Below, the minimum optical phonon frequency and density are listed for 17 crystals that contain calcium. These values were obtained from calculations with vdW-DF-cx in SIESTA 5.4.2.

| crystal | structure | min. optical phonon at Γ (cm⁻¹) | density (g/cm³) |
|---|---|---|---|
| CaAl2S4 | spinel | 116.23 | 2.491 |
| Ca2PH | P3m1 | 156.62 | 1.933 |
| CaZnTeSe | R3m | 34.94 | 4.114 |
| Ca2P | R-3m | 155.10 | 1.873 |
| Ca2O | R-3m | 129.19 | 2.546 |
| Ca4Bi2O | I4/mmm | 60.64 | 5.418 |
| Ca2N | R-3m | 173.87 | 2.264 |
| CaCuO2 | P4/mmm | 115.59 | 4.821 |
| CaBr2 | Pnnm | 42.75 | 3.432 |
| CaAl2 | P6/mmm | 150.28 | 2.345 |
| CaAuAs | P6_3/mmc | −49.90 | 7.762 |
| CaCdO2 | P4/mmm | −255.76 | 5.358 |
| SrCaF4 | P4/nmm | 80.66 | 3.772 |
| BaCaHf2O6 | Amm2 | −86.68 | 7.430 |
| CaPb3 | Cu3Au type | 37.73 | 9.318 |
| CaZnTe2 | R-3m | 69.23 | 5.384 |
| CaSiF6 | Fm-3m | −88.73 | 2.424 |

The highest minimum optical phonon frequency in the table is found for Ca2N (173.87 cm⁻¹), and the lowest for CaCdO2 (−255.76 cm⁻¹). A tendency can be seen for the density to be lower where the minimum optical phonon frequency is higher. This does not hold for CaZnTe2 and CaSiF6. The minimum optical phonon frequency of CaZnTe2 is higher (69.23 cm⁻¹ against −88.73 cm⁻¹), but its density is higher, at 5.384 g/cm³ against 2.424 g/cm³. In the phonon table, imaginary frequencies have been written as negative values. When one of these is found, the structure cannot be regarded as stable in its present form.